Calculated band gaps for crystals that contain sulfur

The table below gives the band gaps of 9 crystals that contain sulfur, calculated with LDA in VASP 6.6.1. The crystal structures were relaxed beforehand with a different method, PBE+D3(BJ). Unlike the other columns, the mean atomic mass needs no calculation, since the formula alone fixes it.

| crystal | mean atomic mass (u) | band gap (eV) |
|---|---|---|
| VMoTeS3 (P3m1) | 61.78 | 0.00 |
| V2SeS3 (P-6m2) | 46.17 | 0.00 |
| ZrHfTi2S8 (P3m1) | 51.83 | 0.00 |
| ZrSn2S6 (C2/m) | 57.89 | 0.31 |
| HfSnSeS3 (P3m1) | 78.73 | 0.39 |
| Mo4Se5S3 (P3m1) | 72.90 | 0.50 |
| ZrHfS4 (C2/m) | 66.33 | 0.60 |
| MoS2 (R3m) | 53.36 | 0.69 |
| CdS5 (Pmn2_1) | 45.45 | 0.76 |

If you look for a link between band gap and mean atomic mass in these data, you will not find a clear one.